This table covers 7 crystals that contain lithium. For each crystal it gives the elastic constant C44, maximum zone-centre phonon frequency without LO shift and elastic constant C12. The values come from calculations with PW91, run in VASP 6.6.1.

| crystal | structure | C44 (GPa) | max. phonon at Γ, no LO shift (cm⁻¹) | C12 (GPa) |
|---|---|---|---|---|
| Na3LiI4 | P-43m | 3.64 | 248.02 | 10.8 |
| Na3LiBr4 | P-43m | 5.21 | 272.27 | 13.9 |
| Li3Y | Fm-3m | 1.69 | 312.86 | 23.9 |
| Li3Cd | Fm-3m | 20.05 | 339.50 | 21.9 |
| Li3Ag | Fm-3m | 20.37 | 349.23 | 25.5 |
| Li3Au | Fm-3m | 26.58 | 361.79 | 33.5 |
| Li3Zn | Fm-3m | 21.15 | 364.33 | 22.9 |

The table shows a tendency. The maximum zone-centre phonon frequency without LO shift mostly grows with the elastic constant C12. Li3Ag and Li3Zn form an exception. Li3Ag has the higher elastic constant C12 of the two, with 25.5 GPa against 22.9 GPa. Its maximum zone-centre phonon frequency without LO shift, however, is lower, with 349.23 cm⁻¹ against 364.33 cm⁻¹.